For 14 germanium-doped crystals I computed density of states near the Fermi level, substitution energy and change in volume per atom at the PBEsol level in the unnamed plane-wave code. The table gives the values.

```
crystal    crystal structure                                                               defect  DOS within 0.4 eV of the Fermi level (states/eV per atom)  substitution energy (eV)  change in volume (%)
CoNi3Si4                  Pm                                           Ge-doped, cell of 32 atoms                                                        0.3                     0.581                   0.7
In2Pt           antifluorite                                           Ge-doped, cell of 24 atoms                                                        0.4                     0.341                  -1.1
Zr5Si3              P6_3/mcm                                           Ge-doped, cell of 48 atoms                                                        0.5                     0.022                   0.2
Nb3Sb                  Pm-3n                                           Ge-doped, cell of 32 atoms                                                        0.8                     0.079                  -0.9
AlPt3             Cu3Au type                                           Ge-doped, cell of 32 atoms                                                        0.6                     1.542                   0.3
WC                      Immm  Ge-doped, −1.5% biaxial strain in the (110) plane, cell of 32 atoms                                                        0.5                     3.653                   3.5
HfCoNiSi2               C2/m                                           Ge-doped, cell of 30 atoms                                                        0.6                     0.843                   0.6
InTe               rock salt                                           Ge-doped, cell of 32 atoms                                                        0.4                     0.488                  -0.7
ThAl2            cubic Laves                                           Ge-doped, cell of 24 atoms                                                        0.8                    -0.187                  -0.3
ScPd6Sb               P4/mmm                                           Ge-doped, cell of 32 atoms                                                        0.4                     0.163                  -1.0
AlPt                   P2_13                                           Ge-doped, cell of 32 atoms                                                        0.1                     1.367                   0.3
Al5Mo                 P6_322                                           Ge-doped, cell of 36 atoms                                                        0.2                     0.329                   0.0
Cu3Sn               P6_3/mmc                                           Ge-doped, cell of 24 atoms                                                        0.3                     0.097                  -1.8
CoSi2               fluorite                                           Ge-doped, cell of 24 atoms                                                        0.2                     2.647                   3.9
```

The largest value of substitution energy in this set, 3.653 eV, is that of Ge-doped WC. The smallest, -0.187 eV, is that of Ge-doped ThAl2. As a rule, the change in volume per atom is larger where the substitution energy is higher, though not in every case. An exception is Ge-doped In2Pt: its substitution energy (0.341 eV) is higher than that of Ge-doped Zr5Si3 (0.022 eV), yet its change in volume per atom (-1.1 %) is smaller than that of Ge-doped Zr5Si3 (0.2 %). Likewise, Ge-doped ScPd6Sb does not follow the tendency when compared with Ge-doped ThAl2. With 0.163 eV it has the higher substitution energy (against -0.187 eV for Ge-doped ThAl2), while its change in volume per atom is smaller than that of Ge-doped ThAl2, at -1.0 % versus -0.3 %.

All defects are taken as neutral. Their energies refer to atoms exchanged with the pure elements.